# Calculated minimum direct gaps of crystals that contain gallium

For 7 crystals that contain gallium, the minimum direct gaps were calculated with MGGAC using VASP 6.6.1. The results are collected in the following table. The geometries were not relaxed in these calculations but taken from an earlier relaxation with HSE06. The column for mean atomic mass requires no calculation of the kind described above. It is determined by the formula.

| crystal | structure | minimum direct gap (eV) | mean atomic mass (u) |
|---|---|---|---|
| Ga2TeSe2 | P1 | 2.354 | 85 |
| GaCuS2 | I-42d | 1.651 | 49 |
| Ga2S3 | Cc | 2.975 | 47 |
| Sc2GaInN4 | P4mm | 1.204 | 41 |
| Sc3GaInN5 | Imm2 | 1.854 | 39 |
| InGaZnO4 | R3m | 1.964 | 45 |
| LaGa2Ag3O6 | C2/m | 1.469 | 58 |

Ga2S3 shows the largest minimum direct gap, 2.975 eV, whereas Sc2GaInN4 shows the smallest, 1.204 eV. For these crystals, knowing the mean atomic mass gives little indication of the minimum direct gap.